Band gap and effective hole mass results for crystals of four elements

This record gives calculated band gap and effective hole mass for 14 crystals of four elements. The calculations were run in Quantum ESPRESSO 7.5 with PBEsol. Unlike the other columns, the mean atomic mass came directly from the composition.

| crystal | structure | band gap (eV) | mean atomic mass (u) | hole mass (mₑ) |
|---|---|---|---|---|
| Ti4Ni4Si3Ge | P-43m | 0.761 | 48.59 | 1.081 |
| TiSiPb2O6 | P4/mmm | 0.984 | 58.63 | 0.388 |
| MgZn3CdSe5 | Imm2 | 1.145 | 72.77 | 0.287 |
| Sc3Ga2InN6 | P2/m | 1.180 | 39.43 | 0.601 |
| HfPbSO2 | P4/mmm | 1.339 | 89.95 | 0.277 |
| K2Hg3Ge2S8 | C2 | 1.438 | 72.11 | 0.813 |
| Ca6AsP2I3 | C2/m | 1.440 | 63.17 | 0.614 |
| ZrHfSi2O8 | Immm | 1.607 | 37.82 | 1.670 |
| WSiSn2O8 | R3m | 1.703 | 48.11 | 3.165 |
| Ca2Mg2CdO5 | Immm | 2.124 | 32.12 | 1.557 |
| Sc2CuAgCl8 | P-4 | 2.184 | 45.41 | 5.287 |
| ZrHfSn2O8 | P-1 | 2.640 | 52.93 | 1.708 |
| La2YAl3O9 | Cmmm | 3.199 | 39.44 | 0.834 |
| SnPbB2O6 | R-3 | 3.252 | 44.35 | 1.828 |

A larger effective hole mass mostly went together with a larger band gap. Ti4Ni4Si3Ge and HfPbSO2 went against this trend. Ti4Ni4Si3Ge had the larger effective hole mass of the two (1.081 mₑ against 0.277 mₑ), yet its band gap was smaller: 0.761 eV against 1.339 eV. Sc2CuAgCl8 came out with the largest effective hole mass, 5.287 mₑ. At the other end, HfPbSO2 gave 0.277 mₑ.